### Values of density of states near the Fermi level and Fermi velocity in crystals of two elements

For 8 crystals of two elements I have put together the density of states near the Fermi level and Fermi velocity below. None of these numbers are measured. They come from PBE+D3 calculations run in Quantum ESPRESSO. The structures were not relaxed with the same method. That step had been done with PBEsol beforehand. I should add that the mean atomic mass was not calculated in the runs. You get it from the formula alone.

| crystal | DOS within 0.2 eV of the Fermi level (states/eV per atom) | mean Fermi velocity (×10⁵ m/s) | mean atomic mass (u) |
|---|---|---|---|
| SnP (P-3m1) | 0.211 | 4.884 | 75 |
| CuSe (zinc blende) | 0.779 | 5.427 | 71 |
| LaMg3 (Fm-3m) | 0.478 | 5.901 | 53 |
| GaP (rock salt) | 0.530 | 8.210 | 50 |
| CaGe2 (I4/mmm) | 0.413 | 9.031 | 62 |
| SnP (WC type) | 0.382 | 10.486 | 75 |
| SnP (I4mm) | 0.249 | 13.562 | 75 |
| SnP (rock salt) | 0.317 | 13.911 | 75 |

On the whole, the mean atomic mass goes down as the density of states near the Fermi level goes up: where the density of states near the Fermi level is higher, the mean atomic mass is mostly lower. Compare CuSe with LaMg3: the density of states near the Fermi level is 0.779 states/eV per atom for CuSe and 0.478 states/eV per atom for LaMg3, so CuSe has the higher density of states near the Fermi level. Even so, its mean atomic mass of 71 u is higher than the 53 u of LaMg3. The density of states near the Fermi level ranges from 0.211 states/eV per atom for SnP (P-3m1) up to 0.779 states/eV per atom for CuSe.